## Values of density and mean nearest-neighbour distance for crystals of 5 elements

This table lists the density and mean nearest-neighbour distance of 9 crystals of 5 elements, calculated with PET-OMat-S in UPET 0.3.1. The mean atomic mass is taken from the formula rather than from the calculations.

| crystal | structure | density (g/cm³) | mean nearest-neighbour distance (Å) | mean atomic mass (u) |
|---|---|---|---|---|
| Hf4SiGeSn2O16 | P-4m2 | 7.32 | 1.876 | 54.5 |
| Al2GaInBAs5 | R3m | 4.54 | 2.391 | 62.4 |
| Ga6In6Sb2AsP9 | Pm | 4.67 | 2.477 | 71.0 |
| LaMnTlMoO6 | F-43m | 7.27 | 2.139 | 59.0 |
| TiPdPt2Si3Ge | Pm | 9.21 | 2.483 | 87.7 |
| Al2In2Bi2AsP | Cmm2 | 5.52 | 2.592 | 100.9 |
| KLaTaFeO6 | F-43m | 6.83 | 2.138 | 51.1 |
| Tl2CuAgSn4P8 | C2 | 5.33 | 2.470 | 81.4 |
| ZnAlInTe2S2 | C2 | 4.39 | 2.441 | 75.2 |

In most cases, the crystals with a larger mean nearest-neighbour distance also show a higher mean atomic mass. Ga6In6Sb2AsP9 and Tl2CuAgSn4P8 go against the trend. With 2.477 Å against 2.470 Å, Ga6In6Sb2AsP9 has the larger mean nearest-neighbour distance, yet its mean atomic mass of 71.0 u is lower than the 81.4 u of Tl2CuAgSn4P8. The largest mean nearest-neighbour distance in the table belongs to Al2In2Bi2AsP, at 2.592 Å, and the smallest mean nearest-neighbour distance belongs to Hf4SiGeSn2O16, at 1.876 Å.